## Computed change in volume per atom and distance to the site's neighbours of antimony-doped crystals

Below are 16 antimony-doped crystals with their change in volume per atom and distance to the site's neighbours. All values are calculated: PBEsol, run in GPAW.

| crystal | crystal structure | defect | change in volume (%) | mean distance to neighbours (Å) |
|---|---|---|---|---|
| GeTe | R3m | Sb-doped, +1% biaxial strain in the (0001) plane, cell of 32 atoms | −1.173 | 2.895 |
| Ge2TeS | Pm | Sb-doped, −1% biaxial strain in the (001) plane, cell of 32 atoms | −0.753 | 2.833 |
| GeSnTe2 | R3m | Sb-doped, cell of 32 atoms | 0.538 | 3.066 |
| ZnCd2HgSe3S | Pm | Sb-doped, cell of 32 atoms | 0.779 | 2.682 |
| Se | P3_121 | Sb-doped, −1% biaxial strain in the (0001) plane, cell of 27 atoms | 0.856 | 2.670 |
| Si5Ge3 | Pm | Sb-doped, cell of 32 atoms | 1.187 | 2.593 |
| SrAlSi | P-6m2 | Sb-doped, cell of 24 atoms | 1.550 | 2.637 |
| Si4Ge3C | Amm2 | Sb-doped, cell of 32 atoms | 1.563 | 2.511 |
| SiGe7 | P3m1 | Sb-doped, cell of 48 atoms | 1.843 | 2.651 |
| MoSiGe | I4mm | Sb-doped, cell of 27 atoms | 1.969 | 2.727 |
| SiGe | P3m1 | Sb-doped, cell of 24 atoms | 2.023 | 2.603 |
| Si5C | P-6m2 | Sb-doped, cell of 36 atoms | 2.094 | 2.508 |
| Ge | diamond | Sb-doped, cell of 32 atoms | 2.210 | 2.650 |
| SiGe6 | Cm | Sb-doped, cell of 28 atoms | 2.782 | 2.629 |
| Si3GeSnC3 | P3m1 | Sb-doped, cell of 32 atoms | 2.834 | 2.234 |
| SiGe11 | Cm | Sb-doped, cell of 24 atoms | 3.608 | 2.643 |

A larger distance to the site's neighbours tends to go with a smaller change in volume per atom, though not in every case. Compare Sb-doped Ge and Sb-doped Si5Ge3. The distance to the site's neighbours of Sb-doped Ge is larger (2.650 Å against 2.593 Å), but its change in volume per atom, 2.210 %, is larger than that of Sb-doped Si5Ge3, 1.187 %. I also find Sb-doped SiGe11 and Sb-doped Si4Ge3C out of line. With 2.643 Å for Sb-doped SiGe11 and 2.511 Å for Sb-doped Si4Ge3C, Sb-doped SiGe11 has the larger distance to the site's neighbours. Its change in volume per atom, 3.608 %, is still larger than that of Sb-doped Si4Ge3C, 1.563 %. Crystals that contain tellurium (3 of them) show a mean distance to the site's neighbours of 2.931 Å. The others show 2.595 Å. Of all entries, Sb-doped GeSnTe2 has the largest distance to the site's neighbours (3.066 Å) and Sb-doped Si3GeSnC3 the smallest (2.234 Å). Compare Sb-doped SrAlSi and Sb-doped SiGe11: distance to the site's neighbours 2.637 Å and 2.643 Å, nearly equal. Change in volume per atom 1.550 % and 3.608 %, clearly apart.